Density of states near the Fermi level and maximum shift of a host atom of carbon interstitials

The density of states near the Fermi level and maximum shift of a host atom given here for 9 carbon interstitials are results of PBEsol calculations run in GPAW 26.7.0.

```
crystal  crystal structure                                                                     defect  DOS within 0.4 eV of the Fermi level (states/eV per atom)  max. shift of a host atom (Å)
Zr2Al               I4/mcm  C interstitial, −0.8% biaxial strain in the (001) plane, cell of 25 atoms                                                       0.96                            0.2
Ti2C                 Fd-3m                                           C interstitial, cell of 25 atoms                                                       0.52                            0.1
TiH2              fluorite                                           C interstitial, cell of 49 atoms                                                       0.45                            0.1
WB                    Cmcm                                           C interstitial, cell of 29 atoms                                                       0.37                            0.5
Be4GaRe              F-43m                                           C interstitial, cell of 25 atoms                                                       0.35                            0.5
Cu                     fcc                                           C interstitial, cell of 28 atoms                                                       0.32                            0.1
Si3Ge2C               P3m1                                           C interstitial, cell of 25 atoms                                                       0.25                            0.6
Si3C                  P3m1                                           C interstitial, cell of 37 atoms                                                       0.23                            1.1
Hf4BC3               Pm-3m                                           C interstitial, cell of 33 atoms                                                       0.21                            2.2
```

The highest density of states near the Fermi level in the table belongs to the C interstitial in Zr2Al, at 0.96 states/eV per atom, and the lowest to the C interstitial in Hf4BC3, at 0.21 states/eV per atom. The density of states near the Fermi level tends to fall as the maximum shift of a host atom rises across the table. Compared with the C interstitial in TiH2, the C interstitial in Zr2Al goes against the tendency. Its maximum shift of a host atom is larger (0.2 Å against 0.1 Å), but its density of states near the Fermi level is higher (0.96 states/eV per atom against 0.45 states/eV per atom).